The table lists the mean nearest-neighbour distance, band gap and electron affinity of 11 films that contain selenium, calculated with PBEsol in VASP.

```
crystal           crystal structure                     film  mean nearest-neighbour distance (Å)  band gap (eV)  electron affinity (eV)
CsInSe3(100)                 P2_1/c                    8.0 Å                               2.7156           1.77                     2.9
Pb2SeS(100)                  P4/nmm                    8.5 Å                               2.7858           1.02                     3.5
MgCdSeS(11-20)                  R3m                    4.2 Å                               2.4299           2.63                     3.6
SnPb3Te2Se2(100)               C2/m                   14.4 Å                               2.9657           0.31                     3.7
LiInSe2(110)                  I-42d                    4.2 Å                               2.5680           2.29                     3.7
Pb4Se3S(110)                 P4/mmm                   15.1 Å                               2.8941           0.59                     3.8
Zn4CdSe5(11-20)                 R3m                    6.1 Å                               2.4186           1.80                     3.9
SnPb2TeSe2(100)                Immm                    8.7 Å                               2.8582           0.27                     3.9
Cd3TeSe2(10-10)                   –  11 Å, Te at the surface                               2.6408           0.74                     4.3
CdSe(10-10)                wurtzite                   11.2 Å                               2.5905           1.13                     4.6
Hg5Se4S(11-20)                  R3m                    8.6 Å                               2.5634           0.58                     4.8
```

Where the mean nearest-neighbour distance is larger, the band gap is usually smaller. CsInSe3(100) and Hg5Se4S(11-20) run against this tendency: CsInSe3(100) has the larger mean nearest-neighbour distance (2.7156 Å against 2.5634 Å), yet its band gap is larger, 1.77 eV against 0.58 eV. The mean nearest-neighbour distance ranges from 2.4186 Å for Zn4CdSe5(11-20) to 2.9657 Å for SnPb3Te2Se2(100).